The table below lists the density of states near the Fermi level and formation energy of 16 crystals that contain selenium, calculated with PBEsol in VASP 6.6.1.

```
crystal                    DOS within 0.2 eV of the Fermi level (states/eV per atom)  formation energy (eV/atom)
ZnHg3Te3Se (P4/mmm)                                                              0.5                     -0.0709
VPbSe3 (cubic perovskite)                                                        0.9                     -0.2758
Li2CrSe2 (P-4m2)                                                                 0.4                     -0.7166
ZrWSe4 (P4/mmm)                                                                  1.0                     -0.3726
TiTaSe4 (Cmmm)                                                                   0.5                     -0.8117
Cd2TeSe (P4/mmm)                                                                 0.3                     -0.3289
KHf2InSe6 (Amm2)                                                                 0.2                     -0.8639
Fe3CoSe2S2 (Pm)                                                                  0.8                     -0.3677
Au3BiSe4 (C2/m)                                                                  0.3                     -0.0921
HfSeSN2 (I-4m2)                                                                  0.5                     -0.2139
Hg3SnTe2Se2 (Pmmm)                                                               0.3                     -0.1654
Ga2FeSe4 (P-42m)                                                                 0.3                     -0.3994
AuSe (C2/m)                                                                      0.2                     -0.0557
ZnPbSeS (R3m)                                                                    0.0                     -0.4624
ZrSnSe4 (P-4m2)                                                                  0.2                     -0.6606
Zn2TeSe (P-6m2)                                                                  0.2                     -0.2438
```

The values of density of states near the Fermi level show no clear dependence on formation energy here. In terms of formation energy, AuSe comes out on top with -0.0557 eV/atom, and KHf2InSe6 at the bottom with -0.8639 eV/atom.